# Calculated longitudinal speed of sound and density across crystals of two elements

Here we compare 19 crystals of two elements by their longitudinal speed of sound and density. Every value comes from a PET-OMat-S calculation in UPET.

\begin{tabular}{lrr}
\hline
crystal & longitudinal speed of sound (km/s) & density (g/cm³) \\
\hline
Hg3As2 (Pn-3m) & 2.25 & 8.8 \\
PbS (rock salt) & 3.39 & 7.3 \\
RbF (rock salt) & 3.41 & 3.7 \\
Ge3Pb (P-4m2) & 3.54 & 6.2 \\
ZrAg (R-3m) & 3.63 & 8.2 \\
NaCu2 (cubic Laves) & 4.27 & 5.3 \\
Ga4Ni3 (C2/m) & 4.37 & 7.4 \\
Na9Si4 (P6\_3/mmc) & 4.44 & 1.7 \\
NiPd5 (P-3m1) & 4.48 & 11.2 \\
RuW (Pmma) & 4.94 & 15.8 \\
ZnCo (P6/mmm) & 4.95 & 7.1 \\
PtRh7 (Fmm2) & 5.20 & 13.3 \\
Ti3Ge (Pm-3n) & 5.64 & 5.6 \\
CoRu (Cm) & 5.87 & 10.8 \\
CuRu3 (Pmm2) & 5.97 & 11.3 \\
PtP2 (Pa-3) & 6.01 & 9.0 \\
Mo3Ge (Pm-3n) & 6.19 & 9.8 \\
Li9Si4 (P6\_3/mmc) & 7.21 & 1.5 \\
ZrO2 (P2\_1/c) & 7.28 & 5.7 \\
\hline
\end{tabular}

The longitudinal speed of sound ranges from 2.25 km/s for Hg3As2 up to 7.28 km/s for ZrO2. This set of crystals reveals no clear connection between the longitudinal speed of sound and the density. Compare RuW and ZnCo: almost equal in longitudinal speed of sound (4.94 km/s and 4.95 km/s), they part ways in density (15.8 g/cm³ and 7.1 g/cm³).